Here we look at 11 crystals of space group I4_1/amd. The table shows their volumes per atom. We calculated these values with PET-MAD-S 1.6+D3(BJ), using UPET. Note the mean atomic mass in the table. It depends only on the formula and is not a calculation result.

```
crystal,volume per atom (Å³),mean atomic mass (u)
ScInN2,11.81,47
TeBr4,34.05,89
SrLi4N2,13.53,20
CaCu2O2,12.80,40
ZrO2,14.29,41
TeI4,41.91,127
NaBiS2,22.85,74
TeCl4,29.46,54
ZrS2,23.22,52
AuCl,24.33,116
HfO2,13.97,70
```

Which crystal has the largest volume per atom? The answer is TeI4, with 41.91 Å³. The smallest volume per atom is found for ScInN2, with 11.81 Å³. Now compare the volume per atom with the mean atomic mass. Crystals with a larger volume per atom mostly have a higher mean atomic mass as well. This is a tendency, not a strict rule. The trend has exceptions, and SrLi4N2 and ScInN2 are one example. SrLi4N2 has a larger volume per atom than ScInN2 (13.53 Å³ versus 11.81 Å³). Still, the mean atomic mass of SrLi4N2 is lower (20 u versus 47 u). Let us compare averages. The 3 crystals that contain tellurium have a mean volume per atom of 35.14 Å³. The rest have a mean volume per atom of 17.10 Å³. Here one element moves down its group: TeCl4 29.46 Å³, TeBr4 34.05 Å³, TeI4 41.91 Å³. The volume per atom becomes larger with every step.